The following table holds results for 10 crystals that contain tin, namely their degree of spin polarisation near the Fermi level and net spin moment per atom. These were computed with PBE in FLEUR. Before these calculations, the structures had been relaxed with a different method, PBEsol. No calculation is involved in the mean atomic mass, which is obtained from the formula.

\begin{tabular}{lrrr}
\hline
crystal & degree of spin polarisation (\%) & net moment per atom (μB) & mean atomic mass (u) \\
\hline
Fe3Sn (P6\_3/mmc) & 5.1 & 1.6 & 71.6 \\
Mn3Fe3Sn2 (P4mm) & 16.2 & 1.6 & 71.2 \\
MnPtSn (half-Heusler) & 19.9 & 1.2 & 122.9 \\
Mn3Fe3GeSn (P-6m2) & 26.2 & 1.3 & 65.5 \\
Mn3SnC (Pm-3m) & 38.7 & 0.6 & 59.1 \\
CoCu2Ag3Sn2 (R3m) & 47.2 & 0.2 & 93.4 \\
FeSnH2 (Cmmm) & 54.4 & 0.5 & 44.1 \\
Mn3Sn (I4/mmm) & 67.7 & 0.2 & 70.9 \\
CoAg2Sn (Heusler) & 67.8 & 0.4 & 98.3 \\
VMn2Sn (Heusler) & 85.8 & 0.2 & 69.9 \\
\hline
\end{tabular}

If only the 4 crystals that contain iron are considered, the mean net spin moment per atom is 1.2 μB. The remaining crystals give a mean of 0.5 μB. In this table, a higher degree of spin polarisation near the Fermi level mostly goes along with a smaller net spin moment per atom. This does not hold for CoAg2Sn and CoCu2Ag3Sn2. Although CoAg2Sn has the higher degree of spin polarisation near the Fermi level of the two (67.8 % against 47.2 %), its net spin moment per atom is larger, at 0.4 μB against 0.2 μB.